Calculated density of states near the Fermi level and minimum optical phonon frequency of crystals that contain carbon

This table brings together the density of states near the Fermi level and minimum optical phonon frequency of 8 crystals that contain carbon. The numbers come from calculations with r2SCAN in the unnamed code.

```
crystal            DOS within 0.2 eV of the Fermi level (states/eV per atom)  min. optical phonon at Γ (cm⁻¹)
Ga2CS (P6_3/mmc)                                                       0.110                           -33.73
Ge2C (P-3m1)                                                           0.148                            69.73
Nb2PC (P6_3/mmc)                                                       0.313                           121.79
TaNb2C3 (Immm)                                                         0.319                           126.04
HfTi2CN2 (I4/mmm)                                                      0.367                           188.32
TaCr3CN3 (P3m1)                                                        0.396                           146.48
TiNb3C2N2 (P-6m2)                                                      0.405                           106.73
Ti3AlC (Pm-3m)                                                         0.565                           222.00
```

The density of states near the Fermi level and the minimum optical phonon frequency follow each other fairly well. A higher density of states near the Fermi level usually means a higher minimum optical phonon frequency. Not every crystal fits, though. TiNb3C2N2 has a density of states near the Fermi level of 0.405 states/eV per atom against 0.319 states/eV per atom for TaNb2C3, but its minimum optical phonon frequency, at 106.73 cm⁻¹, is lower than the 126.04 cm⁻¹ of TaNb2C3. If a phonon frequency in this table is negative, read it as imaginary. In that case the structure is not stable as it stands.